# Crystals of space group Pm: densities of states near the Fermi level

The table lists densities of states near the Fermi level for 19 crystals of space group Pm, calculated with PBE in VASP. Geometries come from an earlier relaxation with PBEsol. Mean atomic mass is not a calculated result. It follows from the formula.

| crystal | mean atomic mass (u) | DOS within 0.2 eV of the Fermi level (states/eV per atom) |
|---|---|---|
| Ti3NiSi4 | 39.33 | 0.49 |
| NaAuH2O2 | 42.33 | 0.11 |
| VNi3Si4 | 42.42 | 0.45 |
| Ti3VSi3Ge | 43.93 | 0.63 |
| ScHfTi2Si4 | 53.94 | 0.47 |
| CoCuSiGe | 55.80 | 0.35 |
| Ti2NiIrSi4 | 57.37 | 0.47 |
| Al4Ni3Pt | 59.89 | 0.35 |
| Ti2PdIrSi4 | 63.34 | 0.44 |
| Ni3IrSi3Ge | 65.65 | 0.28 |
| Ni3PtSi3Ge | 66.01 | 0.31 |
| Ni3PtSi2Ge2 | 71.57 | 0.30 |
| Ni4Pd3Si | 72.76 | 1.24 |
| Cu3Ag3Sn2 | 93.96 | 0.23 |
| Zn3InAg3Sn | 94.16 | 0.34 |
| LiAg5Sn2 | 97.96 | 0.26 |
| NiAg5Sn2 | 104.43 | 0.37 |
| Ru3W3P2 | 114.58 | 0.70 |
| Ag5AuSn2 | 121.72 | 0.26 |

Density of states near the Fermi level spans from 0.11 states/eV per atom for NaAuH2O2 to 1.24 states/eV per atom for Ni4Pd3Si. Mean atomic mass and density of states near the Fermi level are not clearly related here. With mean atomic mass at 71.57 u for Ni3PtSi2Ge2 and 72.76 u for Ni4Pd3Si, density of states near the Fermi level still separates them: 0.30 states/eV per atom and 1.24 states/eV per atom.